### Band gap and volume per atom of crystals of space group Fm-3m that contain antimony

For 10 crystals of space group Fm-3m that contain antimony I computed the band gap and volume per atom with r2SCAN. The calculations were carried out in VASP, and the table summarizes the results.

```
crystal	band gap (eV)	volume per atom (Å³)
Rb2NaSbCl6	3.40	30.2
Ba2BiSbO6	2.17	15.8
Sr2SbPO6	2.27	12.3
Cs3SbBr6	3.17	46.7
NaSbF6	6.11	17.7
Ir7Sb	0.00	14.9
Sr2YSbO6	4.56	14.4
K2AgSbI6	0.54	42.6
K3SbCl6	3.68	34.3
Cu3Sb	0.00	14.7
```

I find the largest volume per atom for Cs3SbBr6 (46.7 Å³) and the smallest volume per atom for Sr2SbPO6 (12.3 Å³). Across this set, the band gap does not follow the volume per atom in any clear way.